**Exercise: Young's modulus and maximum zone-centre phonon frequency without LO shift for a set of crystals that contain lutetium**

Here 20 crystals that contain lutetium are set out with their Young's modulus and maximum zone-centre phonon frequency without LO shift. None of these figures is measured: each was computed with MACE-MPA-0 in MACE.

| crystal | structure | Young's modulus (GPa) | max. phonon at Γ, no LO shift (cm⁻¹) |
|---|---|---|---|
| Lu2CoPtC2 | Pmmm | 180.3 | 950.3 |
| LuYTa2O8 | C2 | 185.3 | 789.4 |
| LuTaO4 | P2_1 | 235.5 | 776.1 |
| LuNbO4 | P2_1 | 208.7 | 733.2 |
| YbLuAl2O6 | P-3m1 | 169.6 | 717.5 |
| La2LuTaO7 | Cmmm | 178.7 | 707.4 |
| LuSc3O6 | R3 | 211.2 | 607.9 |
| Lu3GaO6 | R3 | 179.4 | 599.7 |
| LuNbC2 | R-3m | 339.6 | 598.2 |
| Lu4HfSe4O4 | C2/m | 104.0 | 592.3 |
| La2LuAlO6 | R3 | 135.1 | 582.4 |
| LuY3O6 | R3 | 167.1 | 571.6 |
| Lu4Y2O9 | R3 | 141.2 | 566.0 |
| LuTiN2 | P4/mmm | 388.3 | 563.4 |
| NaLu2AgO4 | I-4m2 | 137.5 | 432.7 |
| LuAl3 | Cu3Au type | 147.0 | 267.0 |
| LuGaGe | Imma | 40.1 | 232.2 |
| Lu3Sb2S | P-3m1 | 102.1 | 211.4 |
| LuGaPb | Imma | 43.2 | 202.2 |
| LuGa3 | Cu3Au type | 109.6 | 172.8 |

Crystals with a higher maximum zone-centre phonon frequency without LO shift tend, on the whole, to have a higher Young's modulus as well. This does not hold for every pair. Although the maximum zone-centre phonon frequency without LO shift of YbLuAl2O6 (717.5 cm⁻¹) is higher than that of LuTiN2 (563.4 cm⁻¹), the Young's modulus of YbLuAl2O6 is lower: 169.6 GPa against 388.3 GPa.

With maximum zone-centre phonon frequencies without LO shift of 598.2 cm⁻¹ and 592.3 cm⁻¹, LuNbC2 and Lu4HfSe4O4 are close in maximum zone-centre phonon frequency without LO shift. Their Young's moduli, however, are 339.6 GPa and 104.0 GPa respectively. Looking down the maximum zone-centre phonon frequency without LO shift column, the values run from 172.8 cm⁻¹ for LuGa3 up to 950.3 cm⁻¹ for Lu2CoPtC2. Of the crystals listed, 4 contain gallium. Their mean maximum zone-centre phonon frequency without LO shift is 301.7 cm⁻¹, against 604.2 cm⁻¹ for the others.

These calculations say nothing about whether each crystal can be made, and a number of them exist only on paper.